This table lists the change in volume per atom and distance to the site's neighbours of 15 indium-doped crystals, calculated with r2SCAN in VASP.

```
crystal    crystal structure                      defect  change in volume (%)  mean distance to neighbours (Å)
CdTe             zinc blende  In-doped, cell of 32 atoms                 1.258                            2.956
NaCdSb                  Pnma  In-doped, cell of 24 atoms                 0.742                            2.942
MgCdHgTe3               P3m1  In-doped, cell of 36 atoms                 1.000                            2.909
Al3CuAg                 P3m1  In-doped, cell of 30 atoms                 2.903                            2.890
Cd5Te4S                  R3m  In-doped, cell of 30 atoms                 1.267                            2.796
Mg2Si           antifluorite  In-doped, cell of 24 atoms                 0.565                            2.766
Al3Pt2                 P-3m1  In-doped, cell of 45 atoms                 1.190                            2.684
ZnCd3Se4               P-43m  In-doped, cell of 32 atoms                 2.615                            2.667
BaSi2                 P4_332  In-doped, cell of 24 atoms                 2.493                            2.651
SrZn2P2                P-3m1  In-doped, cell of 30 atoms                 2.027                            2.582
PtS                 P4_2/mmc  In-doped, cell of 32 atoms                 1.924                            2.578
Si7Ge9                  P3m1  In-doped, cell of 48 atoms                 0.779                            2.556
MoSiC2                 P-4m2  In-doped, cell of 32 atoms                 1.214                            2.224
HfZn2SnO6                 R3  In-doped, cell of 40 atoms                 2.374                            2.115
CdO              zinc blende  In-doped, cell of 32 atoms                −0.051                            2.086
```

Sorting by change in volume per atom doesn't bring the distance to the site's neighbours into any clear order here. At 2.956 Å, the distance to the site's neighbours of In-doped CdTe is the largest distance to the site's neighbours here. The smallest distance to the site's neighbours is that of In-doped CdO, at 2.086 Å. The mean distance to the site's neighbours is 2.887 Å across the 3 crystals that contain tellurium, compared with 2.562 Å across the others.